Calculated volumes per atom for crystals of three elements

The table listed the volumes per atom of 10 crystals of three elements, calculated with LDA in ABINIT. The mean atomic mass listed for each crystal followed from its formula and was not computed.

| crystal | volume per atom (Å³) | mean atomic mass (u) |
|---|---|---|
| CaPbF6 (Fm-3m) | 19.13 | 45.16 |
| YPdBi (half-Heusler) | 23.59 | 134.77 |
| PbTiO3 (P4mm) | 11.99 | 60.61 |
| ZrSnO3 (cubic perovskite) | 13.75 | 51.59 |
| KCdSb (P4/nmm) | 29.51 | 91.09 |
| Sr2CaBi2 (P-3m1) | 35.90 | 126.66 |
| ZrTiN2 (P-6m2) | 10.34 | 41.78 |
| AlGa2P3 (P3m1) | 19.70 | 43.23 |
| Na4SeS (P4/mmm) | 23.06 | 33.83 |
| Ga4SbAs3 (P-43m) | 23.36 | 78.18 |

Sr2CaBi2 showed the largest volume per atom in the table (35.90 Å³), while the smallest volume per atom, 10.34 Å³, was found for ZrTiN2. A larger volume per atom mostly went together with a higher mean atomic mass.

Not every crystal followed this tendency. Na4SeS, with a volume per atom of 23.06 Å³, had a larger volume per atom than PbTiO3 (11.99 Å³), yet its mean atomic mass of 33.83 u was lower than the 60.61 u of PbTiO3. The tendency did not hold for AlGa2P3 and ZrSnO3 either. Of the two, AlGa2P3 had the larger volume per atom (19.70 Å³, against 13.75 Å³ for ZrSnO3), and yet the mean atomic mass of AlGa2P3, 43.23 u, was lower than the 51.59 u of ZrSnO3. Although the volume per atom of Na4SeS (23.06 Å³) was close to that of Ga4SbAs3 (23.36 Å³), the mean atomic mass differed markedly between them, 33.83 u against 78.18 u.